# Crystals that contain palladium compared by minimum direct gaps

Here are 8 crystals that contain palladium, with their minimum direct gaps as calculated with HSE06@PBE using GPAW. The structures themselves come from an earlier relaxation with rev-vdW-DF2. Of all the numbers in the table, only the mean atomic mass is fixed by the formula instead of calculated.

```
crystal    structure  mean atomic mass (u)  minimum direct gap (eV)
PdPtSe4       P2_1/c                102.90                      1.3
PdPtSe3S        P2_1                 95.08                      1.5
PdPtSe2S2         Pc                 87.26                      1.5
PdPtSe2S2        P-1                 87.26                      1.5
PdBrCl            Cc                 73.92                      2.4
PdPtS4        P2_1/c                 71.62                      1.9
PdSeO3        P2_1/m                 46.68                      2.9
PdSe2O5         C2/c                 43.04                      2.6
```

Where the mean atomic mass is higher, the minimum direct gap is mostly smaller. PdBrCl and PdPtS4 go against this tendency. PdBrCl has the higher mean atomic mass (73.92 u against 71.62 u), yet its minimum direct gap is larger than that of PdPtS4: 2.4 eV compared with 1.9 eV. Among the 5 crystals that contain platinum, the mean minimum direct gap is 1.5 eV. For all the others it is 2.6 eV.

Not every crystal listed here is guaranteed to be makeable. Calculations of this kind cannot settle that, and some exist only on paper.